**Crystals of space group Pm-3m that contain germanium compared by band gaps**

This table gives the band gaps of 6 crystals of space group Pm-3m that contain germanium. The figures were calculated, using PBE within FLEUR. The crystal structures had been relaxed beforehand with a different method, PBEsol. The mean atomic mass in the table is not a calculated result. It follows directly from the chemical formula.

```
crystal   mean atomic mass (u)  band gap (eV)
Sr3GeSe4                    81           1.03
Ba3GeSe4                   100           0.95
Ca3GeSe4                    64           0.75
Ge                          73           0.00
Fe13Ge3                     59           0.00
GePb3Se4                   126           0.00
```

Substituting one element by its heavier neighbour in the same group does not shift the band gap consistently one way, as the series Ca3GeSe4 0.75 eV, Sr3GeSe4 1.03 eV, Ba3GeSe4 0.95 eV shows. Across the table, the band gap does not follow the mean atomic mass in any clear way.